## Distance to the site's neighbours and change in volume per atom of point defects in crystals that contain platinum

We use SevenNet 0.13.0 with SevenNet-0 to calculate the distance to the site's neighbours and change in volume per atom of 12 point defects in crystals that contain platinum. The table shows the results.

```
crystal   crystal structure                      defect  mean distance to neighbours (Å)  change in volume (%)
Hg4Pt                 Im-3m                      25% Mg                           2.6485                −4.354
PtRh                   R-3m                      25% Ni                           2.7292                −4.030
BaPtSi3                I4mm  Co-doped, cell of 25 atoms                           2.3157                −1.634
BaPtP                 P2_13                       25% K                           3.7053                −1.242
CoNiPt                 P3m1  Al-doped, cell of 27 atoms                           2.6321                −1.061
Al3Pt2                P-3m1  Si-doped, cell of 30 atoms                           2.5808                −0.142
Ni3Pt            Cu3Au type                      25% Ag                           2.5955                 0.184
PdPtSi2              Pmc2_1  Au-doped, cell of 32 atoms                           2.7758                 0.800
CaPt2           cubic Laves                    6.25% Au                           2.7672                 0.809
Pt4Si3Ge                 Pm  Sb-doped, cell of 32 atoms                           2.7994                 2.260
PtRhO4                 Cmmm  Bi-doped, cell of 24 atoms                           2.1672                 4.270
V3Pt                  Pm-3n                    16.7% Hf                           2.8514                 7.151
```

The change in volume per atom does not follow the distance to the site's neighbours in any clear way here. The distance to the site's neighbours ranges from 2.1672 Å for Bi-doped PtRhO4 up to 3.7053 Å for BaPtP with 25% K.